**Crystals that contain gallium and their elastic constant C44, maximum zone-centre phonon frequency without LO shift and longitudinal speed of sound**

We worked through 15 crystals that contain gallium in UPET, computing the elastic constant C44, maximum zone-centre phonon frequency without LO shift and longitudinal speed of sound of each with PET-MAD-S 1.6, and the results went into the table below.

| crystal | structure | C44 (GPa) | max. phonon at Γ, no LO shift (cm⁻¹) | longitudinal speed of sound (km/s) |
|---|---|---|---|---|
| GaIn2Sb2As | P3m1 | 22.06 | 242 | 3.82 |
| Ga5Sb4As | I-4m2 | 42.15 | 247 | 4.16 |
| GaN | rock salt | 218.58 | 267 | 7.83 |
| Ga4SbAs2P | R3m | 35.98 | 353 | 4.74 |
| Ga6Sb3AsP2 | P3m1 | 33.48 | 355 | 4.60 |
| ScAl2GaS6 | R3 | 37.76 | 377 | 6.71 |
| LiGa2 | fluorite | 11.85 | 432 | 3.32 |
| Ga4SbAs4N | R3m | 29.36 | 488 | 4.46 |
| Ga2InAsN2 | P3m1 | 48.25 | 624 | 5.40 |
| YGaN2 | R-3m | 70.80 | 626 | 6.38 |
| Ga5AsN4 | I-4m2 | 78.62 | 646 | 6.29 |
| YAlGa2N4 | R3m | 106.11 | 720 | 7.71 |
| Al4GaN5 | I-4 | 185.98 | 728 | 9.71 |
| Sc2AlGa3N6 | P3m1 | 115.57 | 742 | 8.55 |
| VGaC2 | R3m | 50.41 | 784 | 7.14 |

Of all the crystals, GaN had the highest elastic constant C44, 218.58 GPa, and LiGa2 had the lowest elastic constant C44, 11.85 GPa. We saw longitudinal speed of sound follow elastic constant C44 in the main, so that a higher elastic constant C44 usually went with a higher longitudinal speed of sound. An exception we marked was Ga5Sb4As. Its elastic constant C44 of 42.15 GPa was higher than the 35.98 GPa of Ga4SbAs2P, but its longitudinal speed of sound of 4.16 km/s came out lower than the 4.74 km/s of Ga4SbAs2P. Ga2InAsN2 and ScAl2GaS6 broke the pattern too: Ga2InAsN2 had the higher elastic constant C44, 48.25 GPa against 37.76 GPa, yet its longitudinal speed of sound was lower, 5.40 km/s against 6.71 km/s. When we split the table, the 8 crystals that contain nitrogen averaged an elastic constant C44 of 106.66 GPa and the rest one of 33.38 GPa. Whether each of these crystals can be made was not something these calculations could answer, and some of them exist only on paper.